Table of maximum gap near the Fermi level and change in volume per atom for point defects in crystals that contain titanium

The table lists the maximum gap near the Fermi level and change in volume per atom of 13 point defects in crystals that contain titanium, calculated with r2SCAN in VASP 6.6.1.

| crystal | crystal structure | defect | max. gap near the Fermi level (eV) | change in volume (%) |
|---|---|---|---|---|
| TiGa4O8 | C2/m | Br-doped, cell of 26 atoms | 2.77 | 8.17 |
| Ba3HfTi2O9 | Pmm2 | Cl-doped, cell of 30 atoms | 2.71 | 6.26 |
| TiSiN2O | P2_1 | 16.7% Sc | 2.83 | 1.78 |
| Ti2N2O | Cmc2_1 | F-doped, cell of 30 atoms | 2.48 | 1.15 |
| MgTiO3 | R-3 | 12.5% Nb | 3.90 | 1.15 |
| TiO2 | P4_2/mnm | 25% Pd | 0.60 | 0.86 |
| TiSi2GeO8 | Immm | F-doped, cell of 36 atoms | 2.08 | 0.77 |
| SrTi2PbO6 | Pmm2 | 8.33% N | 0.83 | 0.46 |
| BaSr7Ti8O24 | Pm-3m | La-doped, cell of 40 atoms | 2.47 | 0.22 |
| ZrTiPb2O6 | P4mm | In-doped, cell of 30 atoms | 0.86 | -0.09 |
| MgTiN2 | Pnma | 12.5% V | 0.31 | -0.51 |
| Sr3HfTi2O9 | P-3m1 | Ni-doped, cell of 30 atoms | 1.45 | -2.28 |
| SrTiO3 | cubic perovskite | Si-doped, cell of 40 atoms | 2.22 | -2.30 |

The maximum gap near the Fermi level ranges from 0.31 eV for MgTiN2 with 12.5% V to 3.90 eV for MgTiO3 with 12.5% Nb. Crystals with a larger change in volume per atom mostly have a larger maximum gap near the Fermi level as well, though not without exception. Compare TiO2 with 25% Pd and Si-doped SrTiO3: the change in volume per atom is 0.86 % for TiO2 with 25% Pd and -2.30 % for Si-doped SrTiO3, yet the maximum gap near the Fermi level of TiO2 with 25% Pd, 0.60 eV, is smaller than that of Si-doped SrTiO3, 2.22 eV.